### Computed density of states near the Fermi level and distance to the site's neighbours of point defects in crystals that contain selenium

The density of states near the Fermi level and distance to the site's neighbours of 12 point defects in crystals that contain selenium were determined by PBEsol calculations in VASP and are presented below.

```json
[
  {"crystal": "Ni2SeS", "crystal structure": "P-6m2", "defect": "Te-doped, cell of 36 atoms", "DOS within 0.4 eV of the Fermi level (states/eV per atom)": 0.693, "mean distance to neighbours (Å)": 2.56},
  {"crystal": "TiSe", "crystal structure": "Pnma", "defect": "25% Sn", "DOS within 0.4 eV of the Fermi level (states/eV per atom)": 0.676, "mean distance to neighbours (Å)": 2.98},
  {"crystal": "TlNi2Se2", "crystal structure": "I4/mmm", "defect": "Br-doped, cell of 25 atoms", "DOS within 0.4 eV of the Fermi level (states/eV per atom)": 0.709, "mean distance to neighbours (Å)": 3.24},
  {"crystal": "Cr2Se3", "crystal structure": "R-3", "defect": "25% Co", "DOS within 0.4 eV of the Fermi level (states/eV per atom)": 0.570, "mean distance to neighbours (Å)": 2.42},
  {"crystal": "ZrTeSe", "crystal structure": "–", "defect": "25% Bi, sheet", "DOS within 0.4 eV of the Fermi level (states/eV per atom)": 0.375, "mean distance to neighbours (Å)": 3.09},
  {"crystal": "GaIn2Te2Se", "crystal structure": "P3m1", "defect": "Al-doped, cell of 24 atoms", "DOS within 0.4 eV of the Fermi level (states/eV per atom)": 0.395, "mean distance to neighbours (Å)": 2.74},
  {"crystal": "ZnSnTeSe", "crystal structure": "R3m", "defect": "Bi-doped, cell of 28 atoms", "DOS within 0.4 eV of the Fermi level (states/eV per atom)": 0.267, "mean distance to neighbours (Å)": 3.03},
  {"crystal": "Cu2SeBr", "crystal structure": "R3m", "defect": "Cl-doped, cell of 28 atoms", "DOS within 0.4 eV of the Fermi level (states/eV per atom)": 0.513, "mean distance to neighbours (Å)": 2.36},
  {"crystal": "ZnCuSe2", "crystal structure": "R3m", "defect": "7.14% P", "DOS within 0.4 eV of the Fermi level (states/eV per atom)": 0.478, "mean distance to neighbours (Å)": 2.26},
  {"crystal": "GeSb2Te2Se2", "crystal structure": "R-3m", "defect": "P-doped, cell of 28 atoms", "DOS within 0.4 eV of the Fermi level (states/eV per atom)": 0.329, "mean distance to neighbours (Å)": 2.82},
  {"crystal": "MgSe2", "crystal structure": "P6_3/mmc", "defect": "Br-doped, cell of 24 atoms", "DOS within 0.4 eV of the Fermi level (states/eV per atom)": 0.225, "mean distance to neighbours (Å)": 2.71},
  {"crystal": "TiWBSe", "crystal structure": "P-6m2", "defect": "I-doped, cell of 32 atoms", "DOS within 0.4 eV of the Fermi level (states/eV per atom)": 0.438, "mean distance to neighbours (Å)": 2.87}
]
```

Of all entries, Br-doped TlNi2Se2 shows the largest distance to the site's neighbours, 3.24 Å, whereas the distance to the site's neighbours of ZnCuSe2 with 7.14% P, 2.26 Å, is the smallest. Within this table, no clear relation between the density of states near the Fermi level and the distance to the site's neighbours is apparent.